The mean nearest-neighbour distance and formation energy of crystals that contain zinc

Calculated with PBEsol in VASP, the mean nearest-neighbour distance and formation energy of 8 crystals that contain zinc are set out below.

```
crystal       structure  mean nearest-neighbour distance (Å)  formation energy (eV/atom)
ZnCdWO4          Pmc2_1                                 2.02                      −1.429
La2NbZnO6        P4/mmm                                 2.11                      −2.771
Mg2Zn3CdO6         Pmmm                                 2.12                      −1.767
Mg4Zn2CdHgS8         Cm                                 2.39                      −0.995
Zn5HgTeSe5         P3m1                                 2.47                      −0.511
Mn2ZnAg          P4/mmm                                 2.64                       0.212
Zn2AgAu          P4/mmm                                 2.71                      −0.152
Ti4ZnAu            C2/m                                 2.75                      −0.278
```

On the whole, a larger mean nearest-neighbour distance goes with a higher formation energy. Ti4ZnAu is an exception: its mean nearest-neighbour distance is larger than that of Mn2ZnAg (2.75 Å against 2.64 Å), yet its formation energy is lower (−0.278 eV/atom against 0.212 eV/atom).